**Results for films that contain germanium: minimum direct gap, ionisation energy and electron affinity**

The table gives minimum direct gap, ionisation energy and electron affinity for 7 films that contain germanium, calculated with r2SCAN in VASP 6.6.1. Before these calculations, each structure was relaxed using LDA.

| crystal | crystal structure | film | minimum direct gap (eV) | ionisation energy (eV) | electron affinity (eV) |
|---|---|---|---|---|---|
| GeSn(10-10) | wurtzite | 3.7 Å, H-capped | 1.6 | 4.950 | 3.352 |
| Ge2Sb2Se5(010) | Cm | 11.2 Å | 0.7 | 4.532 | 3.919 |
| GeSnS2(010) | Cm | 5.8 Å | 0.5 | 4.239 | 3.929 |
| Sc2GeTe3Se(010) | Imm2 | 8.6 Å | 0.7 | 4.404 | 4.069 |
| GeS2(10-10) | P3_221 | 11.5 Å | 2.3 | 6.433 | 4.136 |
| Si2GeN4(010) | P2_1/m | 7.4 Å | 1.3 | 6.017 | 4.724 |
| GeO2(0001) | P3_121 | 9.4 Å | 3.6 | 8.490 | 4.942 |

The ionisation energy and the minimum direct gap broadly rise together in this table. Si2GeN4(010) goes against this. Its ionisation energy is higher than that of GeSn(10-10) (6.017 eV against 4.950 eV), yet its minimum direct gap is smaller (1.3 eV against 1.6 eV). GeO2(0001) has the highest ionisation energy in the table, at 8.490 eV, and GeSnS2(010) the lowest, at 4.239 eV.